# The densities of states near the Fermi level of crystals that contain tantalum

We calculated the densities of states near the Fermi level of 8 crystals that contain tantalum using LDA as implemented in GPAW 26.7.0. The table below collects the values. The structures used here had first been relaxed with PBE+D3(BJ). The column of mean atomic masses derived from the formulas, not from the calculations.

| crystal | structure | DOS within 0.2 eV of the Fermi level (states/eV per atom) | mean atomic mass (u) |
|---|---|---|---|
| YTaTe2Se2 | P-6m2 | 0.9 | 113.83 |
| TaBiTe4 | P-6m2 | 0.9 | 150.05 |
| Ta2Se3S | P3m1 | 0.8 | 105.15 |
| TaBi2SbI2 | P-6m2 | 0.7 | 162.41 |
| TaPtSe4 | C2/m | 0.6 | 115.32 |
| TaMoSe3S | P3m1 | 0.5 | 90.98 |
| TaWSe2S2 | P3m1 | 0.4 | 97.81 |
| TaSnSe2S2 | P2/m | 0.4 | 86.95 |

For the 4 crystals that contain sulfur, the average density of states near the Fermi level was 0.5 states/eV per atom. The remaining crystals averaged 0.8 states/eV per atom. Where the density of states near the Fermi level was higher, the mean atomic mass was usually higher too. One exception was YTaTe2Se2 compared with TaBi2SbI2. Its density of states near the Fermi level was higher, at 0.9 states/eV per atom versus 0.7 states/eV per atom, but its mean atomic mass, at 113.83 u, was lower than the 162.41 u of TaBi2SbI2.